The table below lists the density, median optical transition energy, onset of strong absorption and refractive index at 589 nm of 6 crystals of space group P4_2/mnm. I calculated all values with PBEsol in VASP 6.6.1.

| crystal | density (g/cm³) | median optical transition energy (eV) | onset of absorption above 10 per μm (eV) | refractive index at 589 nm |
|---|---|---|---|---|
| BeS | 2.3 | 7.2 | 5.250 | 2.5 |
| Ta2ZnO6 | 8.4 | 6.3 | 3.463 | 2.6 |
| In3Fe | 8.1 | 2.0 | 0.600 | 5.6 |
| In3Os | 9.9 | 2.8 | 0.979 | 4.7 |
| KO | 2.2 | 9.0 | 5.197 | 1.8 |
| BeO | 2.9 | 13.7 | 7.780 | 1.8 |

The 3 crystals that contain oxygen have a mean refractive index at 589 nm of 2.1. For the others the mean is 4.3. The refractive index at 589 nm and the median optical transition energy tend to move in opposite directions: where the refractive index at 589 nm is higher, the median optical transition energy is mostly lower.